Here are calculated values for 10 crystals of the WC type, covering density of states near the Fermi level and Fermi velocity, obtained with LDA using VASP. The mean atomic mass in the table is not a calculated result but follows directly from the formula.

```
crystal,mean atomic mass (u),DOS within 0.2 eV of the Fermi level (states/eV per atom),mean Fermi velocity (×10⁵ m/s)
MgZn,44.8,0.30,11.03
SiC,20.0,0.28,10.73
WN,98.9,0.48,7.44
CuMo,79.7,0.71,5.81
TaCu,122.2,0.62,4.92
CoW,121.4,1.07,3.35
MnCo,56.9,1.24,3.32
CoCu,61.2,1.18,2.76
VC,31.5,1.11,2.51
TiCo,53.4,1.32,2.26
```

Of all the entries, TiCo shows the highest density of states near the Fermi level (1.32 states/eV per atom) and SiC the lowest (0.28 states/eV per atom). As a rough rule in this table, the density of states near the Fermi level is lower for crystals whose Fermi velocity is higher, although not every pair follows it. This does not hold for MnCo and VC: the Fermi velocity of MnCo is higher (3.32 ×10⁵ m/s compared with 2.51 ×10⁵ m/s), but its density of states near the Fermi level is higher, 1.24 states/eV per atom against 1.11 states/eV per atom. The 4 crystals that contain cobalt have a mean density of states near the Fermi level of 1.20 states/eV per atom, against 0.58 states/eV per atom for the rest.